This page collects the band gaps of 13 crystals with the zinc-blende structure, as calculated with B3LYP in PySCF. The crystal structures were relaxed beforehand with PBEsol. The column for mean atomic mass is derived from the formula alone and is not a calculated result.

| crystal | mean atomic mass (u) | band gap (eV) |
|---|---|---|
| ZnTe | 96.5 | 2.57 |
| ZnS | 48.7 | 3.63 |
| SiGe | 50.4 | 1.76 |
| InSb | 118.3 | 0.27 |
| AlP | 29.0 | 3.09 |
| BP | 20.9 | 2.77 |
| CuCl | 49.5 | 2.35 |
| HgTe | 164.1 | 0.00 |
| GaN | 41.9 | 3.27 |
| GaP | 50.3 | 2.87 |
| LiCl | 21.2 | 7.77 |
| CuBr | 71.7 | 1.88 |
| ZnO | 40.7 | 2.43 |

LiCl has the largest band gap in the table, at 7.77 eV, while HgTe has the smallest band gap, at 0.00 eV. On the whole, crystals with a higher mean atomic mass have a smaller band gap, though the trend is not strict. This does not hold for ZnS and BP. The mean atomic mass of ZnS is higher (48.7 u against 20.9 u), but its band gap of 3.63 eV is larger than the 2.77 eV of BP. Another counter-example: although GaP has a higher mean atomic mass than ZnO (50.3 u and 40.7 u respectively), its band gap is larger, at 2.87 eV compared with 2.43 eV.